## Calculated maximum atomic spin moment and maximum gap near the Fermi level of point defects in crystals that contain oxygen

In the table below are the maximum atomic spin moment and maximum gap near the Fermi level of 12 point defects in crystals that contain oxygen. These values were not taken from elsewhere but calculated by us with r2SCAN in the unnamed plane-wave code.

```json
[
  {"crystal": "ThSeO", "crystal structure": "P4/nmm", "defect": "As-doped, cell of 24 atoms", "max. spin moment of an atom (μB)": 0.44, "max. gap near the Fermi level (eV)": 0.574},
  {"crystal": "CrFeO3", "crystal structure": "R-3", "defect": "Ni-doped, cell of 40 atoms", "max. spin moment of an atom (μB)": 3.77, "max. gap near the Fermi level (eV)": 0.840},
  {"crystal": "In2O3", "crystal structure": "R-3c", "defect": "25% Cu", "max. spin moment of an atom (μB)": 1.02, "max. gap near the Fermi level (eV)": 0.943},
  {"crystal": "SrRuP2O8", "crystal structure": "C2/m", "defect": "As-doped, cell of 36 atoms", "max. spin moment of an atom (μB)": 1.25, "max. gap near the Fermi level (eV)": 0.944},
  {"crystal": "BaZrO3", "crystal structure": "cubic perovskite", "defect": "As-doped, cell of 40 atoms", "max. spin moment of an atom (μB)": 0.42, "max. gap near the Fermi level (eV)": 1.323},
  {"crystal": "TiZnO3", "crystal structure": "R3c", "defect": "Cu-doped, cell of 40 atoms", "max. spin moment of an atom (μB)": 0.68, "max. gap near the Fermi level (eV)": 1.339},
  {"crystal": "LiNbO3", "crystal structure": "R3c", "defect": "Rh-doped, cell of 70 atoms", "max. spin moment of an atom (μB)": 1.54, "max. gap near the Fermi level (eV)": 1.465},
  {"crystal": "TiO2", "crystal structure": "rutile", "defect": "3.12% Br", "max. spin moment of an atom (μB)": 0.13, "max. gap near the Fermi level (eV)": 2.149},
  {"crystal": "LiTaO3", "crystal structure": "R3c", "defect": "7.14% Te", "max. spin moment of an atom (μB)": 0.17, "max. gap near the Fermi level (eV)": 2.514},
  {"crystal": "Na2CrO4", "crystal structure": "Cmcm", "defect": "Li interstitial, cell of 29 atoms", "max. spin moment of an atom (μB)": 0.62, "max. gap near the Fermi level (eV)": 2.678},
  {"crystal": "SiO2", "crystal structure": "C2/c", "defect": "H-doped, cell of 36 atoms", "max. spin moment of an atom (μB)": 0.14, "max. gap near the Fermi level (eV)": 3.433},
  {"crystal": "Ba5Ta4O15", "crystal structure": "P-3m1", "defect": "Cs-doped, cell of 24 atoms", "max. spin moment of an atom (μB)": 0.11, "max. gap near the Fermi level (eV)": 3.490}
]
```

The table suggests that a larger maximum gap near the Fermi level goes, more often than not, with a smaller maximum atomic spin moment. The comparison between Rh-doped LiNbO3 and As-doped ThSeO runs the other way. Although the maximum gap near the Fermi level of Rh-doped LiNbO3 is larger, at 1.465 eV against 0.574 eV, its maximum atomic spin moment is larger, at 1.54 μB against 0.44 μB. The largest maximum gap near the Fermi level in the table belongs to Cs-doped Ba5Ta4O15 (3.490 eV), and the smallest to As-doped ThSeO (0.574 eV).